The table below gives the ionisation energy, surface energy, mean nearest-neighbour distance and minimum direct gap of 11 films with (010) faces that contain oxygen, calculated with PBEsol in the unnamed code.

| crystal | crystal structure | film | ionisation energy (eV) | surface energy (J/m²) | mean nearest-neighbour distance (Å) | minimum direct gap (eV) |
|---|---|---|---|---|---|---|
| SrCa4O5(010) | C2/m | 3.4 Å | 3.69 | 1.160 | 2.15 | 2.336 |
| In2O3(010) | Pbcn | 11.0 Å | 6.45 | 1.429 | 2.11 | 0.353 |
| La2ScInO6(010) | P2_1/c | 5.9 Å | 5.39 | 1.089 | 2.10 | 2.846 |
| SnO2(010) | Pbca | 9.7 Å | 8.16 | 1.367 | 2.01 | 1.799 |
| ZrGeO4(010) | Cmmm | 16.7 Å | 7.16 | 1.164 | 1.94 | 0.995 |
| Ta2O5(010) | Cmmm | 6.5 Å | 5.65 | 0.769 | 1.92 | 2.961 |
| TiGeO4(010) | Cmmm | 12.9 Å | 7.79 | 0.921 | 1.86 | 1.371 |
| HfSiO4(010) | Cmmm | 13.0 Å | 7.25 | 1.271 | 1.85 | 1.528 |
| SrSO3(010) | P2_1/m | 13.1 Å | 5.85 | 0.577 | 1.74 | 3.839 |
| NbVO5(010) | Cm | 5.5 Å | 6.54 | 0.538 | 1.74 | 1.901 |
| PbSO3(010) | P2_1/m | 10.6 Å | 6.12 | 0.356 | 1.73 | 3.065 |

On balance, a higher surface energy goes with a smaller minimum direct gap in this set. An exception is SrCa4O5(010) compared with TiGeO4(010): although the surface energy of SrCa4O5(010) is higher (1.160 J/m² against 0.921 J/m²), its minimum direct gap is larger (2.336 eV against 1.371 eV). La2ScInO6(010) and NbVO5(010) also run against the tendency, in that the higher surface energy belongs to La2ScInO6(010) (1.089 J/m², against 0.538 J/m² for NbVO5(010)), while the minimum direct gap of La2ScInO6(010), 2.846 eV, is larger than the 1.901 eV found for NbVO5(010).